**Density of states near the Fermi level, mean nearest-neighbour distance and formation energy in crystals of space group Amm2, calculated values**

This table covers 18 crystals of space group Amm2. It shows the density of states near the Fermi level, mean nearest-neighbour distance and formation energy of each. The values were computed with PBEsol, using VASP.

```
crystal	DOS within 0.2 eV of the Fermi level (states/eV per atom)	mean nearest-neighbour distance (Å)	formation energy (eV/atom)
KNb2BiO6	0.39	2.11	-2.23
ZrHf3N2	0.44	2.22	-1.41
Nb3V2N5	0.15	2.13	-1.33
Zr3Ru2WSi3	0.38	2.57	-0.88
TaNbB2	0.22	2.14	-0.86
ScVPt2	0.82	2.62	-0.73
Y2Al2SiGe	0.28	2.74	-0.71
Ca2InSb	0.68	3.09	-0.71
CaGeSnPb5O2	0.29	2.53	-0.55
Ca2GaSi	0.33	2.80	-0.55
TiMoSi3Ge	0.42	2.62	-0.48
V2Ru3MoSi3	0.99	2.43	-0.46
Ti3Ga4Mo3	0.43	2.51	-0.33
Au3Pd3Sn2	0.46	2.81	-0.29
CoIr3Ru2	1.08	2.60	0.01
CuPt	0.83	2.55	0.08
RhMo7	0.99	2.60	0.23
MnCrC2	0.47	1.74	0.28
```

Ca2InSb has the largest mean nearest-neighbour distance in the table, at 3.09 Å. MnCrC2 has the smallest, at 1.74 Å. The mean nearest-neighbour distance does not follow the formation energy in any clear way here.